We calculated the basal-plane Drude plasma energy and formation energy of 18 crystals of space group P4/mmm that contain ruthenium with r2SCAN, using the unnamed plane-wave code. The table shows the results.

```
crystal   basal-plane Drude plasma energy (eV)  formation energy (eV/atom)
AlRu3Mo2                                 7.379                     -0.2073
NbIrRu2                                  7.284                     -0.3665
NiAgRu2                                  7.096                      0.5486
AlRu2Mo3                                 7.006                     -0.0372
Al2CuRu3                                 6.658                     -0.2968
Ru3WSi2                                  6.589                     -0.4678
Al3Cu2Ru                                 6.120                     -0.4662
Al3AuRu2                                 5.746                     -0.6976
TaNb2Ru3                                 5.549                     -0.2875
NiRuSi4                                  5.546                     -0.3541
TiTa2Ru3                                 5.311                     -0.5178
TiNbRu2                                  5.051                     -0.5528
Al2PtRu                                  4.842                     -1.0140
Cu2AgRu                                  4.832                      0.3244
Ta3GaRu2                                 4.758                     -0.2714
Co2RuMo                                  4.747                      0.1335
Ta3Ru2W                                  4.296                     -0.3323
Ti3AlRu2                                 2.811                     -0.6661
```

Among these crystals, the formation energy is highest for NiAgRu2 (0.5486 eV/atom) and lowest for Al2PtRu (-1.0140 eV/atom). In this table, the basal-plane Drude plasma energy and the formation energy show no clear relation.

A similar basal-plane Drude plasma energy does not mean a similar formation energy here: Al2PtRu and Cu2AgRu have 4.842 eV and 4.832 eV, but -1.0140 eV/atom and 0.3244 eV/atom. The 3 crystals that contain titanium have a mean formation energy of -0.5789 eV/atom, while the others have one of -0.2528 eV/atom.